Crystals of two elements: volume per atom and minimum direct gap

We start from a table of 12 crystals of two elements. The columns give the volume per atom and minimum direct gap, which were obtained from r2SCAN+D3(BJ) calculations run in VASP. One column is different: the mean atomic mass is simply taken from the formula of each crystal.

```
crystal          mean atomic mass (u)  volume per atom (Å³)  minimum direct gap (eV)
SbI3 (P6_3)                    125.62                 43.54                     2.14
IrBr3 (C2/m)                   107.98                 26.38                     1.83
Bi2S3 (Pnma)                   102.83                 25.02                     1.68
Bi2S3 (R-3m)                   102.83                 26.08                     1.01
InS (R3m)                       73.44                 26.38                     1.26
SnS2 (P4_2/nmc)                 60.94                 25.88                     1.47
As2O3 (Fdd2)                    39.57                 16.77                     3.81
TiS2 (R-3m)                     37.33                 20.82                     0.63
PCl2 (P-1)                      33.96                 27.05                     2.79
P2S3 (P2_1/c)                   31.63                 22.48                     2.52
SiS2 (P4_2/nmc)                 30.74                 20.70                     2.34
H2O (C222_1)                     6.00                  8.34                     6.14
```

If we sort by volume per atom, SbI3 comes out on top with 43.54 Å³ and H2O ends up last with 8.34 Å³. There is a clear tendency here: where the mean atomic mass is higher, the volume per atom is usually larger too. An exception appears with Bi2S3 (Pnma) and PCl2. Although Bi2S3 (Pnma) has the higher mean atomic mass (102.83 u against 33.96 u), its volume per atom of 25.02 Å³ is smaller than the 27.05 Å³ of PCl2.